Table of volume per atom and formation energy for crystals that contain molybdenum

The table lists volume per atom and formation energy for 6 crystals that contain molybdenum. All values were calculated with PBE in Quantum ESPRESSO 7.5.

```
crystal            volume per atom (Å³)  formation energy (eV/atom)
TiMo5N6 (P-3m1)                    9.99                       −0.39
NbMo3N4 (P-3m1)                   10.25                       −0.57
TaMoN2 (P6_3/mmc)                 10.47                       −0.66
Mo4BP2C (P-3m1)                   12.78                       −0.31
FeMo3 (Fm-3m)                     14.83                        0.14
VMoS5 (I4mm)                      30.49                       −0.24
```

There is a tendency here. Crystals with a higher formation energy usually have a larger volume per atom. An example that breaks the trend is TiMo5N6, whose formation energy of −0.39 eV/atom is higher than the −0.66 eV/atom of TaMoN2, but whose volume per atom of 9.99 Å³ is smaller than the 10.47 Å³ of TaMoN2. The largest volume per atom is that of VMoS5, at 30.49 Å³. The smallest volume per atom is that of TiMo5N6, at 9.99 Å³. The mean volume per atom is 10.24 Å³ over the 3 crystals that contain nitrogen. Over the others it is 19.37 Å³. Measured volumes are usually slightly smaller than those from PBE. The densities here are therefore slightly low.